### Crystals of space group P-6m2 and their calculated formation energy and density of states near the Fermi level

Calculated values of the formation energy and density of states near the Fermi level are reported for 10 crystals of space group P-6m2. All calculations were performed with VASP at the PBEsol level.

| crystal | formation energy (eV/atom) | DOS within 0.2 eV of the Fermi level (states/eV per atom) |
|---|---|---|
| Ru4GeSn | 0.21 | 1.43 |
| ZrHf5 | 0.02 | 0.82 |
| TiNiPd2Ge2 | -0.39 | 0.71 |
| Mn4AlInC2 | -0.12 | 0.68 |
| NiSbTe2S2 | 0.01 | 0.53 |
| Re3N | -0.14 | 0.44 |
| Sc2CoSnO6 | -2.31 | 0.24 |
| Ge3C | 0.57 | 0.24 |
| SrAg4CS | 0.50 | 0.23 |
| Li6CS | -0.28 | 0.11 |

With 0.57 eV/atom, the formation energy of Ge3C is the highest in the set. The lowest formation energy, -2.31 eV/atom, is calculated for Sc2CoSnO6. The density of states near the Fermi level and the formation energy of the listed crystals do not appear to be correlated in any clear way.